Each row gives the calculated band gap, electron affinity and mean nearest-neighbour distance for one of 8 films with (110) faces that contain oxygen. The calculations used PBEsol, run in GPAW.

| crystal | crystal structure | film | band gap (eV) | electron affinity (eV) | mean nearest-neighbour distance (Å) |
|---|---|---|---|---|---|
| CaSO4(110) | F-43m | 12.0 Å | 4.90 | 2.41 | 1.6098 |
| TiO2(110) | C2/m | 3.6 Å | 3.19 | 4.34 | 1.8167 |
| NaNO2(110) | Imm2 | 14.8 Å | 2.39 | 3.26 | 1.5545 |
| Ba2CaMoO6(110) | Fm-3m | 11.8 Å | 2.03 | 2.93 | 2.1112 |
| MgO(110) | – | 7 Å, Mg at the surface | 1.94 | 2.70 | 2.0411 |
| LaSO(110) | Cmce | 10.7 Å | 1.71 | 1.83 | 2.2147 |
| Mg2CdO3(110) | I4/mmm | 4.4 Å | 1.40 | 3.24 | 2.1134 |
| CdO(110) | zinc blende | 3.6 Å | 0.98 | 4.78 | 2.0727 |

A larger mean nearest-neighbour distance generally goes with a smaller band gap. Compare LaSO(110) and CdO(110). The mean nearest-neighbour distance is larger for LaSO(110) (2.2147 Å) than for CdO(110) (2.0727 Å), while the band gap is larger for LaSO(110) (1.71 eV) than for CdO(110) (0.98 eV).